Calculated distance to the site's neighbours and change in volume per atom for point defects in crystals that contain titanium

The table below lists the distance to the site's neighbours and change in volume per atom of 9 point defects in crystals that contain titanium. All values were calculated with PBE in Quantum ESPRESSO.

```json
[
  {"crystal": "TiIrO4", "crystal structure": "Cmmm", "defect": "N-doped, cell of 24 atoms", "mean distance to neighbours (Å)": 1.952, "change in volume (%)": 0.4},
  {"crystal": "Ti2NbCN2", "crystal structure": "P-3m1", "defect": "25% Ta", "mean distance to neighbours (Å)": 2.172, "change in volume (%)": 0.1},
  {"crystal": "TiO2", "crystal structure": "P4_2/mnm", "defect": "Ge-doped, cell of 24 atoms", "mean distance to neighbours (Å)": 1.934, "change in volume (%)": -0.9},
  {"crystal": "TiNiSn", "crystal structure": "I-4m2", "defect": "12.5% Nb, +0.75% biaxial strain in the (001) plane", "mean distance to neighbours (Å)": 2.573, "change in volume (%)": 0.2},
  {"crystal": "Ti3Sb", "crystal structure": "Pm-3n", "defect": "12.5% Cd", "mean distance to neighbours (Å)": 2.939, "change in volume (%)": 0.1},
  {"crystal": "ZrHfTi2N4", "crystal structure": "I-4m2", "defect": "V-doped, cell of 32 atoms", "mean distance to neighbours (Å)": 2.200, "change in volume (%)": -0.2},
  {"crystal": "MgTiB2O6", "crystal structure": "R-3", "defect": "In-doped, cell of 40 atoms", "mean distance to neighbours (Å)": 2.196, "change in volume (%)": 2.4},
  {"crystal": "TiPdGe", "crystal structure": "P-62m", "defect": "Al-doped, cell of 27 atoms", "mean distance to neighbours (Å)": 2.666, "change in volume (%)": 0.2},
  {"crystal": "Ba2TiNbO6", "crystal structure": "P4/mmm", "defect": "12.5% La", "mean distance to neighbours (Å)": 2.827, "change in volume (%)": -0.5}
]
```

The distance to the site's neighbours and the change in volume per atom show no clear connection in these results. Of all the crystals in the table, In-doped MgTiB2O6 has the largest change in volume per atom, at 2.4 %, and Ge-doped TiO2 has the smallest change in volume per atom, at −0.9 %.